Point defects in crystals that contain oxygen: maximum shift of a host atom and outward shift of the neighbours

We calculated the maximum shift of a host atom and outward shift of the neighbours of 15 point defects in crystals that contain oxygen with GFN1-xTB, using tblite. The values are collected below.

| crystal | crystal structure | defect | max. shift of a host atom (Å) | mean outward shift of neighbours (Å) |
|---|---|---|---|---|
| Ga2SiO5 | Pnma | O vacancy (site 2 of 4), cell of 31 atoms | 0.69 | -0.40 |
| Ga3PO7 | R3m | O vacancy (2-fold site), cell of 32 atoms | 0.64 | -0.26 |
| CaGa4O7 | C2/c | O vacancy (site 3 of 4), cell of 23 atoms | 0.33 | -0.25 |
| Ga3InO6 | Cm | O vacancy (site 6 of 6), cell of 29 atoms | 0.65 | -0.14 |
| MgGa4CdO8 | F-43m | O vacancy (next to 1 Cd and 3 Ga), cell of 27 atoms | 1.13 | -0.11 |
| Ga2O3 | C2/m | O vacancy (site 1 of 3), cell of 29 atoms | 0.30 | -0.09 |
| Ga3NO3 | R-3m | N vacancy, cell of 27 atoms | 0.32 | -0.05 |
| MgGa2O4 | R3m | O vacancy (site 2 of 4), cell of 27 atoms | 0.96 | -0.04 |
| TiGa2O5 | C2/c | O vacancy (site 3 of 3), cell of 31 atoms | 0.35 | 0.00 |
| ScGa3O6 | R3 | Sc-on-Ga antisite (site 3 of 3), cell of 40 atoms | 0.15 | 0.02 |
| AlGa3O6 | R3 | Ga-on-Al antisite, cell of 40 atoms | 0.06 | 0.04 |
| TiO | P-62m | Ti vacancy (3-fold site), cell of 35 atoms | 0.07 | 0.07 |
| RuO2 | Pa-3 | O vacancy, cell of 23 atoms | 0.11 | 0.09 |
| Ti2O | CdI2 type | Ti vacancy, cell of 26 atoms | 0.12 | 0.12 |
| Ti3O | P-31c | Ti vacancy, cell of 47 atoms | 0.14 | 0.12 |

Among the 11 crystals that contain gallium, the outward shift of the neighbours averages -0.12 Å. The other crystals average 0.10 Å. There is a general tendency for the outward shift of the neighbours to be smaller in crystals where the maximum shift of a host atom is larger. The tendency does not hold for the O vacancy in MgGa2O4 and the O vacancy in CaGa4O7. With a maximum shift of a host atom of 0.96 Å against 0.33 Å, the O vacancy in MgGa2O4 still has an outward shift of the neighbours of -0.04 Å, which is larger than the -0.25 Å of the O vacancy in CaGa4O7.